## Density, mean nearest-neighbour distance and band gap of crystals that contain oxygen

Calculated values of the density, mean nearest-neighbour distance and band gap follow for 10 crystals that contain oxygen. The method is LDA, and the program is VASP 6.6.1. The column of mean atomic mass is derived from the formula and is not a result of the calculations.

| crystal | structure | density (g/cm³) | mean nearest-neighbour distance (Å) | band gap (eV) | mean atomic mass (u) |
|---|---|---|---|---|---|
| HfSnO4 | Pm | 9.2 | 2.0290 | 2.058 | 60 |
| LaLuO3 | Pnma | 8.7 | 2.1969 | 4.478 | 72 |
| TaNbAg2O6 | Amm2 | 6.0 | 1.9477 | 1.146 | 59 |
| HfTi3O8 | P2/m | 5.9 | 1.9531 | 1.975 | 38 |
| Sr2ZrTiO6 | Amm2 | 5.3 | 2.0492 | 2.622 | 41 |
| Si2SnCO8 | Pmmm | 5.1 | 1.7609 | 0.000 | 26 |
| P2Se2O | P4/nmm | 4.9 | 2.2243 | 0.000 | 47 |
| Sc3GaO6 | R3 | 4.6 | 1.9926 | 4.303 | 30 |
| MgSnO2 | P4mm | 4.3 | 2.0260 | 1.389 | 44 |
| V2O5 | P2_1/m | 4.0 | 1.7002 | 1.313 | 26 |

Crystals with a higher mean atomic mass mostly have a higher density as well. Compare P2Se2O with HfTi3O8: the mean atomic mass is 47 u and 38 u, so P2Se2O has the higher mean atomic mass. The density of P2Se2O (4.9 g/cm³) is nevertheless lower than that of HfTi3O8 (5.9 g/cm³). Density equals mean atomic mass over volume per atom. For P2Se2O the mean atomic mass is larger than for HfTi3O8, but the volume per atom is also larger, 16.1 Å³ against 10.6 Å³, and by a greater factor. Hence P2Se2O is the less dense crystal. In the table, HfSnO4 has the highest density, at 9.2 g/cm³, and V2O5 has the lowest density, at 4.0 g/cm³.

LDA tends to give band gaps below the measured ones.